Maximum atomic spin moment and degree of spin polarisation near the Fermi level calculated for crystals of space group C2/m

For this part of the report, 14 crystals of space group C2/m were calculated with PBEsol in FLEUR MaX-R8.1, and their maximum atomic spin moment and degree of spin polarisation near the Fermi level are given in the table. All crystals had first been relaxed with PBE, and these structures were then used for the calculations. The column with the mean atomic mass was added from the formulas and was not an output of the calculations.

| crystal | max. spin moment of an atom (μB) | degree of spin polarisation (%) | mean atomic mass (u) |
|---|---|---|---|
| Ni3Pd2 | 0.811 | 80 | 78 |
| Sr2RuSnO6 | 1.252 | 100 | 49 |
| Co2Cu | 1.631 | 62 | 60 |
| Co3NiCu2 | 1.694 | 75 | 60 |
| CoPt | 1.954 | 65 | 127 |
| CoPd | 1.966 | 78 | 83 |
| Fe2Co2Ni | 2.610 | 62 | 58 |
| Fe5CoNi4 | 2.647 | 51 | 57 |
| Fe3CoNi2 | 2.653 | 57 | 57 |
| Fe4Co2NiPt | 2.680 | 59 | 74 |
| Fe3Ni5Pt2 | 2.794 | 67 | 85 |
| FeNi2Pt | 2.836 | 72 | 92 |
| MnNi2Pt | 3.368 | 47 | 92 |
| MnFeNi4Pt2 | 3.397 | 39 | 92 |

Sr2RuSnO6 had the highest degree of spin polarisation near the Fermi level of all the crystals, 100 %, whereas the degree of spin polarisation near the Fermi level of MnFeNi4Pt2 was the lowest, 39 %. I found that a higher degree of spin polarisation near the Fermi level usually went together with a smaller maximum atomic spin moment. An exception to this was FeNi2Pt: its degree of spin polarisation near the Fermi level (72 %) was higher than that of Fe5CoNi4 (51 %), but its maximum atomic spin moment (2.836 μB) was larger than that of Fe5CoNi4 (2.647 μB).

Whether each of these crystals can be made was not shown by these calculations, and a few of them exist only on paper.